# A table of density of states near the Fermi level, distance to the site's neighbours and change in volume per atom for point defects in crystals that contain nickel

The table lists the density of states near the Fermi level, distance to the site's neighbours and change in volume per atom of 10 point defects in crystals that contain nickel, calculated with PBEsol in Quantum ESPRESSO 7.5.

<table>
<tr><th>crystal</th><th>crystal structure</th><th>defect</th><th>DOS within 0.4 eV of the Fermi level (states/eV per atom)</th><th>mean distance to neighbours (Å)</th><th>change in volume (%)</th></tr>
<tr><td>Ta6Ni16Si7</td><td>Fm-3m</td><td>Bi-doped, cell of 29 atoms</td><td>0.72</td><td>2.43</td><td>4.1</td></tr>
<tr><td>BaNiS2</td><td>P4/nmm</td><td>25% Al</td><td>0.47</td><td>2.35</td><td>3.6</td></tr>
<tr><td>Ta2Ni</td><td>I4/mcm</td><td>Pt-doped, cell of 24 atoms</td><td>0.89</td><td>2.64</td><td>1.8</td></tr>
<tr><td>Co2NiCu</td><td>Pmm2</td><td>12.5% Pt</td><td>1.08</td><td>2.52</td><td>1.3</td></tr>
<tr><td>NiRuMo6</td><td>Pm-3</td><td>Al-doped, cell of 32 atoms</td><td>1.06</td><td>2.75</td><td>0.6</td></tr>
<tr><td>NiMo</td><td>P4/mmm</td><td>12.5% W, +1.6% biaxial strain in the (001) plane</td><td>1.01</td><td>2.63</td><td>0.1</td></tr>
<tr><td>Fe2Co3Ni3</td><td>P-4m2</td><td>16.7% Li</td><td>0.87</td><td>2.47</td><td>0.1</td></tr>
<tr><td>ScNi2</td><td>cubic Laves</td><td>Co-doped, cell of 24 atoms</td><td>0.86</td><td>2.40</td><td>0.0</td></tr>
<tr><td>NiPtSi</td><td>half-Heusler</td><td>Pd-doped, cell of 24 atoms</td><td>0.44</td><td>2.38</td><td>-0.1</td></tr>
<tr><td>Fe3Ni</td><td>Fm-3m</td><td>Mn-doped, cell of 32 atoms</td><td>1.09</td><td>2.42</td><td>-0.3</td></tr>
</table>

Bi-doped Ta6Ni16Si7 has the largest change in volume per atom in the table, 4.1 %, and Mn-doped Fe3Ni has the smallest, -0.3 %. In this table, the density of states near the Fermi level and the change in volume per atom show no clear relation.